**Crystals that contain hafnium and their calculated maximum zone-centre phonon frequency without LO shift, bulk modulus and shear modulus**

For this part of the work we calculated the maximum zone-centre phonon frequency without LO shift, bulk modulus and shear modulus of 16 crystals that contain hafnium, using SevenNet-0 as implemented in SevenNet, and the results are collected in the table below. We list the mean atomic mass only for reference, since it follows from the chemical formula and not from the calculations.

| crystal | structure | max. phonon at Γ, no LO shift (cm⁻¹) | bulk modulus (GPa) | mean atomic mass (u) | shear modulus (GPa) |
|---|---|---|---|---|---|
| BaCaHf2O6 | Pmm2 | 749.7 | 145.82 | 63 | 75.2 |
| Sr4Hf3O10 | I4/mmm | 762.6 | 145.04 | 62 | 80.7 |
| HfTa2C3 | P-3m1 | 591.1 | 293.05 | 96 | 131.2 |
| HfVIr6 | Fm-3m | 157.2 | 293.06 | 173 | 74.0 |
| Zr2Hf3N5 | C2/m | 410.0 | 270.44 | 79 | 97.2 |
| HfTiN2 | P4/mmm | 408.1 | 283.98 | 64 | 115.1 |
| Li6Hf2Se7 | C2/c | 300.9 | 36.89 | 63 | 20.1 |
| HfSnS4 | R-3m | 282.6 | 87.65 | 71 | 19.3 |
| HfTaSi2Ge2 | C2 | 279.5 | 146.52 | 93 | 53.7 |
| ZrHfMn | Imma | 231.2 | 145.43 | 108 | 23.0 |
| Hf2Co | I4/mcm | 203.1 | 116.75 | 139 | 10.4 |
| HfSi2SnO8 | C2 | 1103.6 | 29.75 | 40 | 16.6 |
| ZrHf2CN2 | C2 | 611.9 | 239.03 | 81 | 113.7 |
| Hf2Si3Ge | C2 | 276.1 | 130.91 | 86 | 50.0 |
| HfTiSi4 | Amm2 | 359.4 | 130.80 | 56 | 45.2 |
| Hf2AlN | R-3m | 417.4 | 154.14 | 99 | 51.1 |

Among these crystals, HfSi2SnO8 has the highest maximum zone-centre phonon frequency without LO shift, at 1103.6 cm⁻¹, while HfVIr6 has the lowest, at 157.2 cm⁻¹. In most cases, the crystals whose maximum zone-centre phonon frequency without LO shift is higher are those whose mean atomic mass is lower. This tendency does not hold everywhere. HfTa2C3 has a higher maximum zone-centre phonon frequency without LO shift than Li6Hf2Se7 (591.1 cm⁻¹ against 300.9 cm⁻¹), yet its mean atomic mass of 96 u is higher than the 63 u of Li6Hf2Se7. The calculations do not establish that all of these crystals can be made, and some of them are purely hypothetical.